Data set: point defects in crystals that contain selenium and their density of states near the Fermi level and change in volume per atom

Each row of the table is one of 10 point defects in crystals that contain selenium. The columns give density of states near the Fermi level and change in volume per atom, calculated with PBE+D3(BJ) and the program VASP.

| crystal | crystal structure | defect | DOS within 0.4 eV of the Fermi level (states/eV per atom) | change in volume (%) |
|---|---|---|---|---|
| PtSe2 | CdI2 type | Cl-doped, cell of 27 atoms | 0.305 | 0.53 |
| TiPd2Te4Se2 | P3m1 | Cl-doped, cell of 36 atoms | 0.543 | −0.26 |
| Pt2Se3S | Pm | 12.5% In | 0.236 | 3.45 |
| HfTi4Se10 | P-3m1 | 3.33% Sb | 0.366 | 0.17 |
| TaSeS | P3m1 | 6.25% As | 0.649 | −0.28 |
| TiSeS | P-3m1 | 12.5% Bi | 0.418 | 1.33 |
| Zr2Te3Se | P3m1 | 12.5% Nb | 0.543 | −2.16 |
| Hf2TeSe3 | P3m1 | Cl-doped, cell of 24 atoms | 0.476 | −0.48 |
| HfPtTeSe3 | P3m1 | 8.33% P, −1% biaxial strain in the (0001) plane | 0.294 | −1.02 |
| TaTeSe | R3m | 25% Bi | 0.705 | 1.49 |

Look at the column for the change in volume per atom. Its largest entry, 3.45 %, is that of Pt2Se3S with 12.5% In. Its smallest entry, −2.16 %, is that of Zr2Te3Se with 12.5% Nb. Sorting by the density of states near the Fermi level does not put the change in volume per atom in any clear order. The two quantities appear unrelated here. Of the crystals in the table, 3 contain sulfur. Their average change in volume per atom is 1.50 %. For the remaining crystals the average is −0.25 %.